## Computed degree of spin polarisation near the Fermi level, density and maximum atomic spin moment across crystals of space group Imm2 that contain oxygen

For 9 crystals of space group Imm2 that contain oxygen, the degree of spin polarisation near the Fermi level, density and maximum atomic spin moment shown below come from calculations with PBEsol, run in the unnamed code.

```
crystal    degree of spin polarisation (%)  density (g/cm³)  max. spin moment of an atom (μB)
KYCrO3                                74.3            4.797                             2.224
KCrSbO3                               12.5            4.947                             2.058
KCrBiO3                               37.9            6.569                             2.082
SrHfFe2O6                             75.2            7.352                             2.385
Zn2CuO3                               57.2            5.784                             0.490
NbVO4                                 74.1            3.282                             1.149
SrHfTi2O6                             93.3            6.571                             0.575
CuSiO3                                47.8            5.376                             0.512
KYCoO3                                96.7            5.136                             0.838
```

KYCoO3 tops the list for degree of spin polarisation near the Fermi level with 96.7 %, while KCrSbO3 comes last with 12.5 %. Knowing the density of a crystal here says little about its degree of spin polarisation near the Fermi level.